The table lists the minimum direct gap and density of 8 crystals that contain tin, calculated with PBEsol in Quantum ESPRESSO.

| crystal | minimum direct gap (eV) | density (g/cm³) |
|---|---|---|
| SiSn (I2_12_12_1) | 0.19 | 4.6 |
| ZnSnO3 (Amm2) | 0.37 | 4.6 |
| BaSnS3 (P6_3/mmc) | 0.42 | 4.7 |
| Si2GeSnO8 (I-4m2) | 1.66 | 5.2 |
| MgSnO3 (R32) | 2.34 | 5.6 |
| Ga8GeSnO16 (P-1) | 2.19 | 5.7 |
| Sc2Sn2Te4Se (Cm) | 0.69 | 5.7 |
| Hf2TiSnO8 (I-42m) | 2.10 | 8.3 |

In general, the density is higher where the minimum direct gap is larger. MgSnO3 has a larger minimum direct gap than Hf2TiSnO8, 2.34 eV against 2.10 eV. Its density is nevertheless lower, 5.6 g/cm³ against 8.3 g/cm³. The calculations say nothing about whether each crystal can actually be made. Several of them are hypothetical.